Density of states near the Fermi level and work function of films with (111) faces

Here are the density of states near the Fermi level and work function for 12 films with (111) faces. All values were calculated with PBE, using CP2K. The crystal structures were relaxed beforehand with a different method, PBEsol.

| crystal | crystal structure | film | DOS within 0.2 eV of the Fermi level (states/eV per atom) | work function (eV) |
|---|---|---|---|---|
| Nb9Zn2Sn(111) | – | 7 Å, Zn at the surface | 1.4 | 4.67 |
| TiPd3(111) | Cu3Au type | 6.7 Å | 0.5 | 4.74 |
| Sc3Al2Ni3(111) | – | 10 Å, Ni at the surface | 0.8 | 4.34 |
| Rb2WCl6(111) | Fm-3m | 17.0 Å | 1.2 | 3.97 |
| Fe6AuPt(111) | – | 8 Å, Au at the surface | 1.1 | 4.89 |
| Ti4Ta2Ni3(111) | – | 10 Å, Ta at the surface | 1.9 | 3.39 |
| HfIr3(111) | Cu3Au type | 4.5 Å | 0.8 | 4.62 |
| Ga3Au2Sb(111) | – | 14 Å, Sb at the surface | 0.3 | 4.27 |
| ScIn3(111) | Cu3Au type | 12.9 Å | 0.5 | 4.04 |
| Sc3Zr3Al2(111) | – | 10 Å, Zr at the surface | 1.3 | 4.15 |
| GaNi3(111) | Cu3Au type | 6.1 Å | 1.0 | 4.88 |
| Ru(111) | fcc | 6.5 Å | 0.9 | 5.12 |

The lowest density of states near the Fermi level belongs to Ga3Au2Sb(111), at 0.3 states/eV per atom. The highest belongs to Ti4Ta2Ni3(111), at 1.9 states/eV per atom. The work function does not follow the density of states near the Fermi level in any obvious pattern here.